The density of states near the Fermi level, mean nearest-neighbour distance, work function and surface energy of 10 films with (11-20) faces, calculated at the PBEsol level with the unnamed code, are listed in the table.

```
crystal           crystal structure   film  DOS within 0.2 eV of the Fermi level (states/eV per atom)  mean nearest-neighbour distance (Å)  work function (eV)  surface energy (J/m²)
ScP(11-20)                 P6_3/mmc  7.4 Å                                                        0.1                                2.538                 4.2                    1.5
ZrHfCN(11-20)                   R3m  8.1 Å                                                        0.3                                2.185                 3.2                    3.3
GaInTe2(11-20)                 R-3m  6.3 Å                                                        0.3                                2.801                 4.4                    0.4
GaAl3As4(11-20)               P-3m1  3.7 Å                                                        0.3                                2.570                 5.5                    0.4
Zr3NbC2N2(11-20)               R-3m  8.1 Å                                                        0.4                                2.168                 3.1                    3.2
Ti3NbCN3(11-20)                 R3m  7.6 Å                                                        0.5                                2.027                 3.4                    3.1
NbWCN(11-20)                   P3m1  8.7 Å                                                        0.5                                2.111                 4.4                    3.5
TaWC(11-20)                    P3m1  7.7 Å                                                        0.7                                2.089                 4.0                    3.8
Ta2C(11-20)                    R-3m  6.2 Å                                                        0.9                                2.103                 4.0                    3.7
CoRu3Mo3(11-20)                 R3m  4.0 Å                                                        1.2                                2.433                 4.2                    2.8
```

With 2.801 Å, the mean nearest-neighbour distance of GaInTe2(11-20) is the largest in the set. The smallest mean nearest-neighbour distance, 2.027 Å, is calculated for Ti3NbCN3(11-20). Crystals with a larger mean nearest-neighbour distance tend to show a lower surface energy. One counterexample is found in NbWCN(11-20), whose mean nearest-neighbour distance is larger than that of Ti3NbCN3(11-20) (2.111 Å against 2.027 Å) while its surface energy is higher (3.5 J/m² against 3.1 J/m²).